Listed here are 12 films with (100) faces that contain nitrogen with their minimum direct gap, surface energy, ionisation energy and electron affinity. The values come from calculations with PBEsol, run in Quantum ESPRESSO.

```
crystal,crystal structure,film,minimum direct gap (eV),surface energy (J/m²),ionisation energy (eV),electron affinity (eV)
AlNO4(100),P2_1,7.8 Å,2.258,-0.7,8.0,5.7
In2PN(100),Pmn2_1,5.7 Å,0.934,0.9,5.1,4.5
Ga5P4N(100),Imm2,7.4 Å,1.538,0.8,5.5,4.1
Ga2AsN(100),Pmn2_1,7.1 Å,1.414,0.7,5.3,4.0
GaB2N3(100),Imm2,6.8 Å,2.256,1.8,5.8,3.7
GaAl3N4(100),Pmn2_1,4.7 Å,1.847,2.4,5.5,3.6
Ga3As2N(100),Imm2,3.7 Å,2.087,0.5,5.5,3.6
GaAlN2(100),Pca2_1,13.6 Å,2.335,2.0,5.7,3.5
MgGeN2(100),Pna2_1,5.5 Å,1.629,1.6,5.0,3.4
Hf2N2O(100),C2/m,17.8 Å,2.089,1.8,4.8,2.9
LiSiNO(100),Pca2_1,5.2 Å,3.498,1.5,5.9,2.4
CaGaN(100),P4/nmm,3.5 Å,0.714,1.0,2.9,2.2
```

LiSiNO(100) shows the largest minimum direct gap in the table (3.498 eV), while CaGaN(100) shows the smallest (0.714 eV). A larger minimum direct gap goes, on the whole, with a higher ionisation energy.

Against the trend, Hf2N2O(100) combines a larger minimum direct gap than Ga5P4N(100) (2.089 eV versus 1.538 eV) with a lower ionisation energy (4.8 eV versus 5.5 eV). Likewise, MgGeN2(100) has a larger minimum direct gap than Ga2AsN(100) (1.629 eV compared with 1.414 eV), while its ionisation energy is lower, at 5.0 eV against 5.3 eV. Split by whether they contain oxygen, the crystals give mean minimum direct gaps of 2.615 eV for the 3 that do and 1.639 eV for the others. AlNO4(100) and GaB2N3(100) have nearly the same minimum direct gap, 2.258 eV and 2.256 eV, but clearly different ionisation energies, 8.0 eV and 5.8 eV.